### A computational survey of distance to the site's neighbours and substitution energy in point defects in crystals that contain gallium

Using MACE at the MACE-MPA-0+D3(BJ) level, we have calculated the distance to the site's neighbours and substitution energy of 13 point defects in crystals that contain gallium. The results are collected in the table below.

| crystal | crystal structure | defect | mean distance to neighbours (Å) | substitution energy (eV) |
|---|---|---|---|---|
| Ga3InSe2S2 | P3m1 | Zn-doped, cell of 32 atoms | 2.39 | 0.0 |
| Ga4TeSe3 | P3m1 | P-doped, cell of 32 atoms | 2.35 | 1.1 |
| GaN | zinc blende | Si-doped, cell of 54 atoms | 1.79 | -1.3 |
| Ga4As3P | P-43m | Te-doped, cell of 32 atoms | 2.69 | 0.3 |
| GaIn3Se2S2 | P3m1 | I-doped, cell of 32 atoms | 2.78 | -0.1 |
| GaInN2 | P3m1 | O-doped, cell of 36 atoms | 2.14 | -2.7 |
| GaAlAs2 | P3m1 | Cd-doped, cell of 48 atoms | 2.59 | 1.0 |
| GaIn3Se4 | P3m1 | P-doped, cell of 32 atoms | 2.50 | 1.6 |
| GaSe | R3m | P-doped, +2% biaxial strain in the (0001) plane, cell of 28 atoms | 2.34 | 1.1 |
| GaIn5As2N4 | P31m | Se-doped, cell of 36 atoms | 2.63 | -0.4 |
| Ga2InAsP2 | I-4m2 | Ge-doped, cell of 30 atoms | 2.42 | 0.9 |
| YGaO3 | Pnma | Zn-doped, cell of 40 atoms | 2.08 | 2.3 |
| Ga3Te2Se | C2/m | Fe-doped, cell of 36 atoms | 2.49 | 1.5 |

Across the table, the substitution energy spans from -2.7 eV in O-doped GaInN2 up to 2.3 eV in Zn-doped YGaO3. No clear relationship between the substitution energy and the distance to the site's neighbours emerges from this table. Among the 3 crystals that contain nitrogen, the mean substitution energy is -1.5 eV. The remaining crystals have a mean of 1.0 eV.